## Table of maximum atomic spin moment, distance to the site's neighbours and change in volume per atom for vanadium-doped crystals

Calculations with PBEsol in the unnamed plane-wave code provided the maximum atomic spin moment, distance to the site's neighbours and change in volume per atom of the 17 vanadium-doped crystals in the table.

| crystal | crystal structure | defect | max. spin moment of an atom (μB) | mean distance to neighbours (Å) | change in volume (%) |
|---|---|---|---|---|---|
| In | I4/mmm | V-doped, cell of 32 atoms | 2.794 | 3.17 | -2.304 |
| ScTe | NiAs type | V-doped, +1% biaxial strain in the (0001) plane, cell of 36 atoms | 2.358 | 2.83 | -0.757 |
| CdTe | P3_121 | V-doped, cell of 24 atoms | 2.554 | 2.81 | -4.857 |
| AuSn | NiAs type | V-doped, cell of 32 atoms | 1.975 | 2.78 | -0.889 |
| TaCo2 | cubic Laves | V-doped, cell of 24 atoms | 0.426 | 2.75 | -1.132 |
| CrIr3 | Cu3Au type | V-doped, cell of 32 atoms | 1.673 | 2.68 | 0.194 |
| Mn2CoNi9 | P4/mmm | V-doped, cell of 48 atoms | 3.269 | 2.46 | -0.110 |
| GaCuSe2 | I-42d | V-doped, cell of 40 atoms | 2.535 | 2.46 | 1.289 |
| AlP | zinc blende | V-doped, cell of 54 atoms | 1.647 | 2.35 | -0.001 |
| ZnS | P6_3mc | V-doped, cell of 32 atoms | 2.218 | 2.34 | 0.370 |
| ZrHfTiN3 | P3m1 | V-doped, cell of 24 atoms | 0.967 | 2.18 | -1.902 |
| ZrHfTi2N4 | I-4m2 | V-doped, cell of 32 atoms | 0.852 | 2.18 | -0.377 |
| ZrO2 | Pca2_1 | V-doped, cell of 48 atoms | 0.777 | 2.11 | -0.446 |
| Ba2ZrTiO6 | Pmm2 | V-doped, cell of 40 atoms | 0.659 | 1.94 | -0.418 |
| TiNiO3 | R-3 | V-doped, cell of 40 atoms | 1.500 | 1.93 | -0.534 |
| GeO2 | Pbcn | V-doped, cell of 24 atoms | 0.802 | 1.91 | 0.679 |
| Na2Cu2TeO6 | C2/m | V-doped, cell of 44 atoms | 0.541 | 1.91 | -1.860 |

The 5 crystals that contain oxygen have a mean distance to the site's neighbours of 1.96 Å, compared with 2.58 Å for the others. In general, the distance to the site's neighbours is larger where the maximum atomic spin moment is larger. An exception is V-doped TiNiO3: its maximum atomic spin moment is larger than that of V-doped TaCo2 (1.500 μB against 0.426 μB), yet its distance to the site's neighbours is smaller (1.93 Å against 2.75 Å).